Elastic constant C11 and minimum optical phonon frequency in crystals of two elements from calculations

This table lists the elastic constant C11 and minimum optical phonon frequency of 12 crystals of two elements. The values were calculated with PBE in the unnamed plane-wave code.

```
crystal   structure  C11 (GPa)  min. optical phonon at Γ (cm⁻¹)
Ge3Sb4        Fd-3m       48.3                              −43
MgIn3        P4/mmm       53.3                               33
SnS2          Fd-3m       60.2                               60
Sn3N4          P31c      171.5                               65
B2Te5          I4/m       43.0                               78
Co2Au        I4/mmm      245.0                              100
Ge3N4        P6_3/m      281.4                              105
SiO2         P3_221       81.1                              114
MnSi2        I4/mcm      375.3                              126
TaW3           R-3m      439.3                              139
NbZn3    Cu3Au type      193.9                              144
Fe4C          Pm-3m      347.3                              154
```

In most cases, a higher minimum optical phonon frequency goes with a higher elastic constant C11. The trend does not hold for B2Te5 and MgIn3. B2Te5 has a minimum optical phonon frequency of 78 cm⁻¹, while MgIn3 has 33 cm⁻¹. However, B2Te5 has an elastic constant C11 of 43.0 GPa, which is lower than the 53.3 GPa of MgIn3. Another case is SiO2 compared with Co2Au. Here SiO2 has 114 cm⁻¹ for the minimum optical phonon frequency and Co2Au has 100 cm⁻¹. For the elastic constant C11, the value of SiO2 is 81.1 GPa and that of Co2Au is 245.0 GPa. This means that SiO2 has the higher minimum optical phonon frequency but a lower elastic constant C11. Some frequencies in the table are given as negative numbers. These negative values represent imaginary frequencies. A structure with an imaginary frequency is not stable in this form.